What we had here were 17 point defects in crystals that contain barium, and for each of them we calculated the gap between filled and empty levels and maximum atomic spin moment with HSE06@PBE, using GPAW 26.7.0. All the crystal structures had been relaxed beforehand with r2SCAN, and those were the structures the calculations used.

```
crystal	crystal structure	defect	gap between filled and empty levels (eV)	max. spin moment of an atom (μB)
BaSrO2	P-6m2	P-doped, cell of 36 atoms	1.534	0.23
BaC2S2N2	C2/c	C vacancy, cell of 27 atoms	2.599	0.39
BaSrHf2O6	Cmmm	O interstitial, cell of 31 atoms	2.677	0.70
BaBrF	P4/nmm	Se-doped, cell of 24 atoms	1.498	0.34
BaSr3F8	Pm-3m	H interstitial, cell of 25 atoms	5.182	0.26
BaCl2	Pnma	Cl vacancy (12-fold site), cell of 23 atoms	1.042	0.02
Ba3SrH6Se12N2	P-6	P-doped, cell of 24 atoms	0.866	0.31
BaAlBO3F2	P-62c	Al vacancy, cell of 47 atoms	1.907	0.42
Ba2TlPCl2	P-6m2	Tl-on-Ba antisite, cell of 24 atoms	0.517	0.06
K2BaMgP2O8	P-3m1	Sn-doped, cell of 42 atoms	2.116	0.34
BaClF	P4/nmm	12.5% O	2.850	0.47
BaIF	P4/nmm	I vacancy, cell of 23 atoms	0.748	0.01
BaSi6N8	Imm2	12.5% C	0.980	0.18
BaLiF3	cubic perovskite	F vacancy, cell of 39 atoms	1.435	0.02
Ba3SrMo4O16	P1	Mo vacancy (site 3 of 4), cell of 23 atoms	2.743	0.50
BaBr2	Pnma	Se-doped, cell of 24 atoms	1.689	0.34
BaSnO3	cubic perovskite	25% Au	1.465	0.45
```

When we lined up gap between filled and empty levels against maximum atomic spin moment, the crystals with a larger gap between filled and empty levels mostly had a larger maximum atomic spin moment too, though not in every case. An exception we marked was the H interstitial in BaSr3F8. Its gap between filled and empty levels of 5.182 eV was larger than the 1.465 eV of BaSnO3 with 25% Au, but its maximum atomic spin moment of 0.26 μB came out smaller than the 0.45 μB of BaSnO3 with 25% Au.